Computed effective electron mass, mean nearest-neighbour distance and formation energy of crystals that contain phosphorus

Calculations with LDA in CP2K give the effective electron mass, mean nearest-neighbour distance and formation energy of 10 crystals that contain phosphorus. The table collects the results. The mean atomic mass is not a result of the calculations. It follows directly from the formula.

```
crystal      structure  electron mass (mₑ)  mean atomic mass (u)  mean nearest-neighbour distance (Å)  formation energy (eV/atom)
Al4As3P            R3m               0.347                    45                                2.403                      −0.528
AlGa2In2P5         R3m               0.097                    55                                2.375                      −0.353
Cd2Ag2AsPO8       Amm2               0.306                    48                                1.796                      −1.380
Ge2SnPb3P6        P31m               0.301                    89                                2.415                       0.103
Al5Sb2As2P          Cm               0.347                    56                                2.451                      −0.373
Al2BP3            P3m1               0.331                    26                                2.151                      −0.331
Al2Ga4As3P3      P-4m2               0.324                    54                                2.375                      −0.432
AlGa2In2P5       I-4m2               0.113                    55                                2.403                      −0.363
AlPN2             C2/m               0.568                    21                                1.700                      −0.828
MgZnPI            Pmm2               0.335                    62                                2.466                      −0.594
```

The mean nearest-neighbour distance reaches its maximum for MgZnPI and its minimum for AlPN2. The two values are 2.466 Å and 1.700 Å. Crystals with a larger mean nearest-neighbour distance tend to have a higher mean atomic mass as well. The rule is not strict. Compare Al4As3P and AlGa2In2P5 (R3m). The mean nearest-neighbour distance of Al4As3P is larger, at 2.403 Å against 2.375 Å. Yet its mean atomic mass is lower: 45 u against 55 u. A similar mean nearest-neighbour distance does not imply a similar mean atomic mass. For Ge2SnPb3P6 the values are 2.415 Å and 89 u. For AlGa2In2P5 (I-4m2) they are 2.403 Å and 55 u.